Computed density and elastic constant C11 of selected crystals that contain tellurium

For 6 crystals that contain tellurium, the density and elastic constant C11 were calculated with PBEsol, using VASP 6.6.1, and are summarised in the table. Unlike the other values, the mean atomic mass was not calculated but taken from the formula.

\begin{tabular}{lrrrr}
\hline
crystal & structure & density (g/cm³) & C11 (GPa) & mean atomic mass (u) \\
\hline
AgSbTe2 & R-3m & 7.5 & 91 & 121.2 \\
Sn4PbTe4Se & I4/mmm & 6.9 & 84 & 127.1 \\
Cd2TeS & P-4m2 & 5.4 & 77 & 96.1 \\
HfTeS & F-43m & 7.0 & 62 & 112.7 \\
CaAl2Te4 & P-42m & 4.0 & 36 & 86.3 \\
Cs2TeCl6 & Fm-3m & 3.6 & 18 & 67.3 \\
\hline
\end{tabular}

A general tendency is seen: as the mean atomic mass becomes higher, the elastic constant C11 mostly becomes higher too. One departure from this is found for Sn4PbTe4Se compared with AgSbTe2. The mean atomic mass is higher for Sn4PbTe4Se (127.1 u against 121.2 u), but the elastic constant C11 is lower (84 GPa against 91 GPa). The highest elastic constant C11 in the table is found for AgSbTe2 (91 GPa), the lowest for Cs2TeCl6 (18 GPa).